# Calculated formation energy, elastic constant C12 and longitudinal speed of sound of crystals of three elements

For each of 7 crystals of three elements, the table records the formation energy, elastic constant C12 and longitudinal speed of sound as calculated with SevenNet-0 in SevenNet 0.13.0.

```
crystal           formation energy (eV/atom)  C12 (GPa)  longitudinal speed of sound (km/s)
GaIn6Sb7 (R3m)                       -0.1144      29.08                               3.177
Mg6ZnSn (P4/mmm)                     -0.0711      32.64                               4.015
CdHgS2 (P3m1)                        -0.3803      44.72                               3.356
HfTi2N3 (P-3m1)                      -1.7851     187.05                               7.149
HfNbN2 (P-3m1)                       -1.3995     239.97                               6.309
HfFeIr6 (Fm-3m)                      -0.3561     271.94                               4.588
HfTiN2 (P4/mmm)                      -1.7781     296.88                               6.680
```

The formation energy and the longitudinal speed of sound broadly move in opposite directions: where the former is higher, the latter is usually lower. The tendency does not hold for Mg6ZnSn and GaIn6Sb7. With a formation energy of -0.0711 eV/atom, Mg6ZnSn exceeds GaIn6Sb7 (-0.1144 eV/atom), while its longitudinal speed of sound of 4.015 km/s is higher than the 3.177 km/s of GaIn6Sb7. No crystal in the table exceeds the longitudinal speed of sound of HfTi2N3, which is 7.149 km/s, and none falls below that of GaIn6Sb7, which is 3.177 km/s. Averaged over the 3 crystals that contain nitrogen, the longitudinal speed of sound is 6.713 km/s. The remaining crystals average 3.784 km/s.